Results for crystals of space group I-42m: minimum optical phonon frequency, effective hole mass and effective electron mass

Here you find 16 crystals of space group I-42m, each with its minimum optical phonon frequency, effective hole mass and effective electron mass. These numbers come from PBE calculations run in VASP 6.6.1.

```
crystal	min. optical phonon at Γ (cm⁻¹)	hole mass (mₑ)	electron mass (mₑ)
Al4As3P	104.6	0.257	0.31
Zr2HfTiO8	98.6	1.678	2.94
KLi2PS4	83.0	2.363	0.66
Mg2ZnCdS4	76.3	0.508	0.21
KNa2PS4	67.7	1.748	0.77
Hf3TiO8	52.3	1.651	3.01
Li3PSe4	51.9	1.035	1.08
Ca2GaCuSe4	50.6	3.836	0.19
Zr2HfSnO8	38.0	1.642	0.73
Tl2CdSnTe4	18.4	0.444	0.18
SrSn2PbO6	-101.2	1.512	0.44
NaLaZr2O6	-125.9	1.270	1.23
RbZr2InO6	-139.7	1.457	0.45
Ti2InAgO6	-180.7	2.209	0.38
LuYAl2O6	-194.1	1.035	0.73
LaScAl2O6	-208.0	1.065	1.41
```

Of all crystals here, LaScAl2O6 comes out with the lowest minimum optical phonon frequency, -208.0 cm⁻¹. At the other end is Al4As3P, with 104.6 cm⁻¹. Knowing the minimum optical phonon frequency of a crystal here does not tell you much about its effective hole mass. The 9 crystals that contain oxygen have a mean minimum optical phonon frequency of -84.5 cm⁻¹, while the others average 64.6 cm⁻¹.

Look for negative entries among the phonon frequencies. Each one marks an imaginary frequency, which means the structure would not stay in this form.